The following data cover 7 crystals of three elements. For each, the table gives the minimum direct gap, volume per atom and density, calculated with r2SCAN in VASP 6.6.1.

| crystal | minimum direct gap (eV) | volume per atom (Å³) | density (g/cm³) |
|---|---|---|---|
| Ca2NCl (R-3m) | 2.7 | 19.0 | 2.826 |
| Al6MoO12 (R-3) | 2.8 | 9.0 | 4.362 |
| GeSnSe2 (Cmc2_1) | 0.5 | 26.1 | 5.556 |
| ScBiO3 (cubic perovskite) | 1.4 | 13.3 | 7.562 |
| HfTiO4 (P2_1) | 3.0 | 10.5 | 7.635 |
| Pb5Se2S3 (Immm) | 0.7 | 27.8 | 7.710 |
| NbRuAs (half-Heusler) | 1.9 | 17.4 | 8.536 |

- The largest volume per atom in the table belongs to Pb5Se2S3 (27.8 Å³). The smallest volume per atom belongs to Al6MoO12 (9.0 Å³).
- Broadly, the volume per atom moves against the minimum direct gap: a larger minimum direct gap mostly goes with a smaller volume per atom.
- Compare Ca2NCl with ScBiO3: the minimum direct gap of Ca2NCl is larger (2.7 eV against 1.4 eV), while its volume per atom is larger (19.0 Å³ against 13.3 Å³). This runs against the tendency.
- The 3 crystals that contain oxygen have a mean volume per atom of 10.9 Å³. For the others the mean is 22.6 Å³.